## Computed change in volume per atom and density of states near the Fermi level of point defects in crystals that contain aluminium

For 18 point defects in crystals that contain aluminium, the change in volume per atom and density of states near the Fermi level were calculated with PBEsol, using VASP 6.6.1, and are given in the following table.

\begin{tabular}{lrrrr}
\hline
crystal & crystal structure & defect & change in volume (\%) & DOS within 0.4 eV of the Fermi level (states/eV per atom) \\
\hline
Al & P6\_3/mmc & Pb-doped, +2\% biaxial strain in the (0001) plane, cell of 36 atoms & 2.1 & 0.4 \\
AlB3Sb2P2 & Cmm2 & Se-doped, cell of 32 atoms & 2.1 & 0.1 \\
SrAl2Si2 & P-3m1 & In-doped, cell of 30 atoms & 1.9 & 0.2 \\
AlCoCu & half-Heusler & Zn-doped, cell of 24 atoms & 1.8 & 1.0 \\
Nb4Al2CN & P-3m1 & 6.25\% Sb & 1.8 & 0.5 \\
Al3Cu3AgPt5 & P2/m & 20\% Au & 1.7 & 0.3 \\
TaNbAl6 & C2/m & Hg-doped, cell of 24 atoms & 1.4 & 0.2 \\
MgAl2Cu & Cmcm & 12.5\% Au & 1.3 & 0.3 \\
NbAl2Ru & I-4m2 & 20\% Zr & 1.3 & 0.5 \\
Hf3Nb2Al3 & P6\_3/mcm & Zr-doped, cell of 32 atoms & 0.9 & 0.8 \\
Al2Cu & P-3m1 & Sn-doped, +2\% biaxial strain in the (0001) plane, cell of 27 atoms & 0.3 & 0.3 \\
Ti2NbAlCo8 & Pmm2 & Ni-doped, cell of 24 atoms & 0.2 & 1.3 \\
AlNi & CsCl type & Zn-doped, cell of 32 atoms & 0.0 & 0.4 \\
AlRu & P4/mmm & Ge-doped, −2.4\% biaxial strain in the (001) plane, cell of 32 atoms & -0.1 & 0.7 \\
CrAlCo2 & Heusler & Mn-doped, cell of 32 atoms & -0.1 & 0.9 \\
Al5Ni2Cu3 & Cm & 25\% Co & -0.2 & 0.3 \\
Al5Mo & P6\_322 & Zn-doped, cell of 36 atoms & -0.3 & 0.2 \\
La3Al11 & Immm & 9.09\% Zn & -0.9 & 0.3 \\
\hline
\end{tabular}

Within this table, the density of states near the Fermi level and the change in volume per atom show no clear relation.